We calculate the bulk modulus and volume per atom of 11 crystals of space group P6/mmm with r2SCAN, using VASP 6.6.1, and collect the results in the table below.

| crystal | bulk modulus (GPa) | volume per atom (Å³) |
|---|---|---|
| SrIn2 | 27.5 | 31.06 |
| Sb | 60.7 | 28.70 |
| Ti | 118.1 | 17.05 |
| WO3 | 193.6 | 15.07 |
| ThLaRu6B4 | 231.7 | 13.55 |
| ThRu3B2 | 242.2 | 13.53 |
| YB2 | 167.0 | 12.15 |
| NbB2 | 297.2 | 9.34 |
| TaB2 | 316.0 | 9.14 |
| MoB2 | 313.3 | 8.75 |
| AlB2 | 193.4 | 8.43 |

As a rule, where the volume per atom is larger, the bulk modulus is lower. The tendency does not hold for ThRu3B2 and AlB2. With 13.53 Å³ against 8.43 Å³, ThRu3B2 has the larger volume per atom, yet its bulk modulus (242.2 GPa) is higher than that of AlB2 (193.4 GPa). The 7 crystals that contain boron have a mean volume per atom of 10.70 Å³, the others one of 22.97 Å³.